### Formation energy, volume per atom and density of states near the Fermi level of crystals that contain tin

Below you'll find formation energy, volume per atom and density of states near the Fermi level of 8 crystals that contain tin, as calculated with PBEsol in the unnamed code. Mean atomic mass in the table comes from the formula, not from the calculations.

| crystal | structure | formation energy (eV/atom) | volume per atom (Å³) | DOS within 0.2 eV of the Fermi level (states/eV per atom) | mean atomic mass (u) |
|---|---|---|---|---|---|
| Sc2Al2SnC2 | R3m | 0.011 | 17.107 | 0.4 | 40.9 |
| Cu4PdSn | F-43m | -0.087 | 13.444 | 0.5 | 79.9 |
| Ge5Sn3 | R3m | 0.075 | 27.250 | 0.1 | 89.9 |
| SnSb2Te2S2 | R-3m | -0.131 | 26.168 | 0.1 | 97.4 |
| CuAg4PdSn2 | Pm | -0.103 | 16.979 | 0.3 | 104.9 |
| Co2AuSn | P4/mmm | 0.092 | 14.033 | 0.8 | 108.4 |
| Ni3Au3Sn2 | Pmm2 | -0.031 | 15.612 | 0.6 | 125.6 |
| Ag2Au3Sn | C2/m | -0.064 | 17.909 | 0.2 | 154.2 |

For the 3 entries that contain gold, the mean density of states near the Fermi level comes to 0.5 states/eV per atom. The remaining crystals average 0.3 states/eV per atom. Mostly, the crystals with a larger volume per atom show a lower density of states near the Fermi level. Compare Sc2Al2SnC2 with CuAg4PdSn2: Sc2Al2SnC2 has the larger volume per atom, 17.107 Å³ against 16.979 Å³, while its density of states near the Fermi level of 0.4 states/eV per atom is higher than the 0.3 states/eV per atom of CuAg4PdSn2.